The table below lists density, density of states near the Fermi level and lattice parameter a for 14 crystals of space group Pm-3n, all calculated with r2SCAN in the unnamed plane-wave code.

| crystal | density (g/cm³) | DOS within 0.2 eV of the Fermi level (states/eV per atom) | a (Å) |
|---|---|---|---|
| Cr3Si | 6.800 | 0.65 | 4.4797 |
| Zr3Sn | 7.281 | 1.31 | 5.6355 |
| Cr3Ga | 7.939 | 0.66 | 4.5537 |
| Nb3Ge | 8.556 | 1.34 | 5.1473 |
| Cr3Rh | 8.873 | 1.49 | 4.5932 |
| GaMo3 | 9.854 | 0.44 | 4.9394 |
| Mo | 10.029 | 0.52 | 5.0278 |
| NiMo3 | 10.047 | 1.04 | 4.8566 |
| V3Au | 10.245 | 1.60 | 4.8401 |
| V3Pt | 10.556 | 1.31 | 4.7835 |
| Ru3As | 11.079 | 1.61 | 4.8395 |
| MgTa3 | 12.937 | 1.19 | 5.2607 |
| Re3Sn | 17.576 | 0.98 | 5.0395 |
| OsRe3 | 21.087 | 0.78 | 4.9040 |

The density of states near the Fermi level runs from 0.44 states/eV per atom for GaMo3 up to 1.61 states/eV per atom for Ru3As. Knowing the density here doesn't tell you much about the density of states near the Fermi level. With density values of 10.047 g/cm³ and 10.245 g/cm³, NiMo3 and V3Au are almost level, yet their densities of states near the Fermi level differ clearly (1.04 states/eV per atom against 1.60 states/eV per atom). On average, the density of states near the Fermi level is 0.67 states/eV per atom for the 3 crystals that contain molybdenum and 1.17 states/eV per atom for the others.